## Calculated volume per atom and elastic constant C12 of crystals of two elements

For 17 crystals of two elements, this entry gives volume per atom and elastic constant C12 as obtained from PET-MAD-S 1.6 calculations in UPET 0.3.1. Mean atomic masses in the table come directly from the formulas, not from the calculations.

```
crystal,structure,mean atomic mass (u),volume per atom (Å³),C12 (GPa)
BN,zinc blende,12.41,5.86,180.72
RbC8,P6/mmm,20.17,13.36,95.15
VB2,P6/mmm,24.19,7.72,106.05
Si11Sn,P3m1,35.64,21.27,51.17
CaCl2,fluorite,36.99,25.07,18.00
TiAl,P4/mmm,37.42,16.10,36.30
GaS,rock salt,50.89,17.56,53.70
SnF2,fluorite,52.24,16.33,65.43
NbGa2,P6/mmm,77.45,15.84,150.59
NbCu,P4/nmm,78.23,15.20,181.49
Nb4Cu3,P6/mmm,80.32,15.30,131.03
Zr2Zn,I4/mmm,82.61,20.37,61.12
NbMo,CsCl type,94.43,16.85,91.36
Rh7Sn,Fm-3m,104.89,14.31,175.82
WSe3,ReO3 type,105.19,29.22,31.25
Ta2Mo5,I4/mmm,120.24,16.31,105.89
HgTe,zinc blende,164.09,35.60,35.28
```

NbCu shows the highest elastic constant C12 in the table (181.49 GPa), while CaCl2 shows the lowest (18.00 GPa). In most cases, a crystal whose volume per atom is larger has a lower elastic constant C12. NbGa2 runs against this tendency: its volume per atom of 15.84 Å³ is larger than that of RbC8 (13.36 Å³), yet its elastic constant C12, 150.59 GPa, is higher than the 95.15 GPa of RbC8. The 4 crystals that contain niobium have a mean elastic constant C12 of 138.62 GPa. The others average 78.14 GPa. Close in volume per atom at 16.10 Å³ and 16.31 Å³, TiAl and Ta2Mo5 stand well apart in elastic constant C12, at 36.30 GPa and 105.89 GPa.